Calculated work function and density of states near the Fermi level for films that contain indium

Calculations with PBEsol, run in VASP, gave the work function and density of states near the Fermi level of 13 films that contain indium, which are listed in the table. The crystal structures had been relaxed beforehand with PBE.

```
crystal            crystal structure                     film  work function (eV)  DOS within 0.2 eV of the Fermi level (states/eV per atom)
TiIn(11-20)                  WC type                    4.6 Å                 4.0                                                        0.9
Al2In2CoAu(11-20)               R-3m                    6.3 Å                 4.4                                                        0.7
TiInAs2(11-20)                  P3m1                    8.4 Å                 4.7                                                        0.7
InTl(11-20)                     R-3m                   10.4 Å                 3.7                                                        0.6
In3Bi2(0001)                       –  14 Å, Bi at the surface                 4.0                                                        0.6
In2Bi3(11-20)                      –  12 Å, In at the surface                 3.8                                                        0.6
Ta6Ga7In2(100)                     –  10 Å, In at the surface                 4.2                                                        0.6
InAuPdSn(11-20)                    –   8 Å, In at the surface                 4.3                                                        0.5
MgIn(110)                     P4/mmm                   11.6 Å                 4.0                                                        0.5
InTe(001)                  rock salt                   15.7 Å                 4.6                                                        0.5
InSn(110)                     P4/mmm                    7.0 Å                 4.1                                                        0.5
InSn2(100)                      P2_1                    8.9 Å                 3.9                                                        0.4
In3Ni2(0001)                   P-3m1                   21.5 Å                 4.2                                                        0.4
```

The largest work function in the table was found for TiInAs2(11-20) (4.7 eV), the smallest work function for InTl(11-20) (3.7 eV). Comparing the work function with the density of states near the Fermi level gave no clear pattern for the crystals in the table.